### Table of distance to the site's neighbours, change in volume per atom and maximum gap near the Fermi level for point defects in crystals that contain selenium

The table listed the distance to the site's neighbours, change in volume per atom and maximum gap near the Fermi level of 8 point defects in crystals that contain selenium, calculated with r2SCAN in VASP.

| crystal | crystal structure | defect | mean distance to neighbours (Å) | change in volume (%) | max. gap near the Fermi level (eV) |
|---|---|---|---|---|---|
| Ba3SeS2 | P-6m2 | 8.33% La | 3.0471 | -2.3 | 2.3 |
| Mg2Pb4SeS5 | P3m1 | Sb-doped, cell of 36 atoms | 2.8751 | -0.9 | 0.3 |
| ZnCdSe2 | P3m1 | Te-doped, cell of 32 atoms | 2.7061 | 1.4 | 1.0 |
| CdSe | wurtzite | Lu-doped, cell of 36 atoms | 2.6848 | 1.7 | 1.2 |
| MgHgTeSe | P3m1 | 11.1% Al | 2.5865 | 0.2 | 0.2 |
| Al4SeC2S | I-4 | Cl-doped, cell of 64 atoms | 2.5677 | -0.3 | 1.8 |
| MgZnSe2 | P3m1 | P-doped, cell of 36 atoms | 2.3864 | -0.5 | 2.2 |
| Cd2HgSeS2 | P3m1 | Al-doped, cell of 24 atoms | 2.3812 | -0.9 | 0.8 |

The distance to the site's neighbours ranged from 2.3812 Å for Al-doped Cd2HgSeS2 to 3.0471 Å for Ba3SeS2 with 8.33% La. No clear relation between the distance to the site's neighbours and the change in volume per atom appeared in this table.